Comparing defect formation energy and gap between filled and empty levels among point defects in crystals that contain magnesium

Below, 10 point defects in crystals that contain magnesium are compared by their defect formation energy and gap between filled and empty levels, each calculated with r2SCAN+rVV10 as implemented in the unnamed code.

| crystal | crystal structure | defect | defect formation energy (eV) | gap between filled and empty levels (eV) |
|---|---|---|---|---|
| MgPbTeSe | R3m | Mg interstitial, cell of 29 atoms | 1.71 | 0.0 |
| KMgF3 | cubic perovskite | Li interstitial, cell of 41 atoms | 3.86 | 0.0 |
| RbMgF3 | cubic perovskite | Mg vacancy, cell of 39 atoms | 13.94 | 0.0 |
| Mg2VO3 | Immm | V vacancy, cell of 47 atoms | 1.00 | 0.0 |
| MgZn2O3 | Cm | O vacancy (site 4 of 6), cell of 35 atoms | 4.25 | 2.4 |
| MgSn2Pb2Se5 | Imm2 | Se-on-Pb antisite (site 2 of 2), cell of 30 atoms | 2.14 | 0.3 |
| Mg3BN3 | P4/mmm | B interstitial, cell of 57 atoms | 2.00 | 0.6 |
| MgZn3Cd2O6 | Cm | Cd-on-Zn antisite (site 1 of 3), cell of 36 atoms | 1.12 | 0.8 |
| MgO | rock salt | Mg vacancy, cell of 53 atoms | 3.24 | 0.0 |
| MgZn2Te3 | Imm2 | Te vacancy (next to 2 Mg and 2 Zn), cell of 29 atoms | 3.48 | 2.0 |

The 3 crystals that contain zinc have a mean gap between filled and empty levels of 1.7 eV, compared with 0.1 eV for the rest. The defect formation energy does not follow the gap between filled and empty levels in any clear way across this set. The defects are neutral, and their energies refer to atoms exchanged with the pure elements.